The table lists formation energy and volume per atom for 8 crystals of space group I-42m, calculated with r2SCAN in VASP. The mean atomic mass is not a calculated result. It follows from the chemical formula. Whether each of these crystals can be synthesized is not established by these calculations, and some are known only as hypothetical structures.

```
crystal    formation energy (eV/atom)  mean atomic mass (u)  volume per atom (Å³)
Ag3AsS4                         -0.15                 65.85                22.680
Ga4As3P                         -0.47                 66.83                22.075
HfSn3S8                         -0.61                 65.92                21.779
VCu3S4                          -0.64                 46.23                17.721
KTl2AsO4                        -1.36                 73.35                19.581
YTi2AgO6                        -2.99                 38.85                11.217
CaZr2PbO6                       -3.16                 52.57                13.646
KScHf2O6                        -3.46                 53.70                12.536
```

The table shows a tendency for the formation energy to be higher in crystals whose volume per atom is larger. The tendency does not hold in every case. Compare KTl2AsO4 and VCu3S4: the former has the larger volume per atom (19.581 Å³ against 17.721 Å³), but its formation energy is lower (-1.36 eV/atom against -0.64 eV/atom). Across the table, the volume per atom ranges from 11.217 Å³ for YTi2AgO6 to 22.680 Å³ for Ag3AsS4.